# Calculated volume per atom and formation energy of crystals of space group P-3m1

The calculations covered 13 crystals of space group P-3m1. They were done in VASP with PBE+D3(BJ). The table records the volume per atom and formation energy for each.

| crystal | volume per atom (Å³) | formation energy (eV/atom) |
|---|---|---|
| Zn2Al2S5 | 17.0 | -0.90 |
| TaWSe2S2 | 19.4 | -0.85 |
| Zr2Pt3Se8S2 | 21.5 | -0.82 |
| VWSe2S2 | 18.3 | -0.79 |
| NbPtS4 | 18.4 | -0.77 |
| Cd3SeS2 | 20.9 | -0.57 |
| PtIrO4 | 11.9 | -0.49 |
| VPt2Se6 | 20.0 | -0.44 |
| TiSn2Te6 | 28.8 | -0.28 |
| Ge3Se2S4 | 20.3 | -0.26 |
| GaSbCl | 24.5 | -0.19 |
| LiMo3Te6 | 22.8 | -0.16 |
| CuB2I8 | 34.1 | -0.15 |

CuB2I8 had the highest formation energy in the table, -0.15 eV/atom. Zn2Al2S5 had the lowest, -0.90 eV/atom. We saw a tendency in the table. Where the volume per atom was larger, the formation energy was mostly higher too.

Compare TaWSe2S2 with PtIrO4. The volume per atom of TaWSe2S2 was 19.4 Å³, that of PtIrO4 was 11.9 Å³. The formation energy came to -0.85 eV/atom and -0.49 eV/atom. So the formation energy of TaWSe2S2 was lower, against the tendency. Among the crystals that contain sulfur, 7 in all, the formation energy averaged -0.71 eV/atom. The remaining crystals averaged -0.29 eV/atom.